This table collects 12 crystals of two elements together with their transverse speed of sound and mean nearest-neighbour distance. The values come from calculations with r2SCAN+D3(BJ), run in VASP. Unlike the other columns, the mean atomic mass is not calculated from the crystal structure but from the formula alone.

| crystal | structure | transverse speed of sound (km/s) | mean atomic mass (u) | mean nearest-neighbour distance (Å) |
|---|---|---|---|---|
| CaH2 | fluorite | 4.3 | 14.03 | 2.331 |
| PtS2 | Pa-3 | 2.5 | 86.40 | 2.395 |
| AlAs | Pa-3 | 3.5 | 50.95 | 2.403 |
| RuSe2 | Pa-3 | 3.6 | 86.34 | 2.469 |
| TiSe2 | Pa-3 | 2.7 | 68.60 | 2.576 |
| Al2Au | antifluorite | 2.4 | 83.64 | 2.588 |
| TeSe | C2 | 1.5 | 103.29 | 2.609 |
| AlSb | Pa-3 | 2.8 | 74.37 | 2.633 |
| PdTe2 | CdI2 type | 1.9 | 120.54 | 2.710 |
| CdSe | NiAs type | 1.5 | 95.69 | 2.841 |
| TiTe2 | Pa-3 | 2.4 | 101.02 | 2.859 |
| BiSb7 | R3m | 1.9 | 132.66 | 2.926 |

The mean atomic mass and the transverse speed of sound tend to move in opposite directions: where the mean atomic mass is higher, the transverse speed of sound is mostly lower. Here is one case that does not fit: the mean atomic mass is 86.34 u for RuSe2 and 68.60 u for TiSe2, while the transverse speed of sound is 3.6 km/s for RuSe2 and 2.7 km/s for TiSe2, so RuSe2 has the higher transverse speed of sound of the two. We can split the table into two groups: 3 crystals that contain tellurium, with a mean transverse speed of sound of 1.9 km/s, and the rest, with a mean of 2.8 km/s.